Calculations with MS2 in VASP 6.6.1 provided the density of states near the Fermi level and maximum atomic spin moment for the 9 crystals that contain arsenic in the following table. Geometries come from an earlier relaxation with PBEsol.

| crystal | structure | DOS within 0.2 eV of the Fermi level (states/eV per atom) | max. spin moment of an atom (μB) |
|---|---|---|---|
| VMnAs | P4/nmm | 0.79 | 3.2 |
| MnAs | P6_3/mmc | 0.62 | 3.7 |
| MnAs | zinc blende | 0.60 | 3.8 |
| Mn3Ni3AsP2 | P-6 | 0.56 | 2.6 |
| MnAs | NiAs type | 0.55 | 2.8 |
| MnAs | Pnma | 0.54 | 1.9 |
| BaNbMnAs2 | I-4m2 | 0.44 | 3.1 |
| Mn3Pd3AsP2 | P-6 | 0.43 | 3.7 |
| MnPd2As | Heusler | 0.38 | 4.0 |

Of all entries, VMnAs has the highest density of states near the Fermi level (0.79 states/eV per atom) and MnPd2As the lowest (0.38 states/eV per atom). The density of states near the Fermi level and the maximum atomic spin moment show no clear relation in this table. Although the density of states near the Fermi level of MnAs (NiAs type) (0.55 states/eV per atom) is close to that of MnAs (Pnma) (0.54 states/eV per atom), their maximum atomic spin moment differs clearly, at 2.8 μB and 1.9 μB.